**Density and volume per atom across crystals that contain molybdenum**

Here are 15 crystals that contain molybdenum. Their density and volume per atom were calculated with TPSS in VASP.

```
crystal           density (g/cm³)  volume per atom (Å³)
Ta3Mo2 (Fmmm)              14.400                  16.9
TaMo3 (Pm-3n)              11.799                  16.5
TiMoGe (P3m1)               7.301                  16.4
Al3Mo2 (Fmmm)               5.770                  15.7
Al10CoMo (R-3)              3.952                  14.9
WMo2Si6 (C222)              7.532                  13.3
TaMoN (P3m1)               12.462                  12.9
TiMoN (P3m1)                7.152                  12.2
MoN (wurtzite)              7.747                  11.8
MoSi2C3 (P3m1)              4.643                  11.2
ZrMoN2 (P312)               8.011                  11.2
Ta2W3MoN6 (Amm2)           14.386                  10.5
WMo5C6 (Amm2)               9.775                  10.4
VMoN2 (P312)                7.739                   9.4
CrMoN2 (P3m1)               7.950                   9.2
```

There is no clear relation between the volume per atom and the density in this table. The density follows from mean atomic mass over volume per atom. Taking the mass in u and the volume in Å³, a factor of 1.6605 converts to g/cm³. For the 7 entries that contain nitrogen, the volume per atom averages 11.0 Å³. The remaining ones average 14.4 Å³.